For 9 crystals of space group P4/mmm, the elastic constant C44, c-axis thermal expansion coefficient at 300 K and volume per atom given below were calculated with PET-OMAD-S using UPET 0.3.1.

```
crystal  C44 (GPa)  c-axis thermal expansion coefficient at 300 K (×10⁻⁶/K)  volume per atom (Å³)
K2PtCl4        8.1                                                    76.72                  28.5
ZrHfGe2       27.9                                                     9.11                  19.5
TaPt         146.9                                                    -3.03                  15.9
TaPd         116.3                                                     7.50                  15.7
NbIr         119.6                                                    15.14                  15.6
HfTiC2       131.4                                                     7.23                  11.2
TiNbC2       125.3                                                     6.81                  10.5
TiTaC2       130.6                                                     6.54                  10.4
TiVC2        141.2                                                     7.75                   9.3
```

A larger c-axis thermal expansion coefficient at 300 K tends to go with a lower elastic constant C44. TiVC2 departs from this: its c-axis thermal expansion coefficient at 300 K is larger than that of TiNbC2 (7.75 ×10⁻⁶/K against 6.81 ×10⁻⁶/K), yet its elastic constant C44 is higher (141.2 GPa against 125.3 GPa).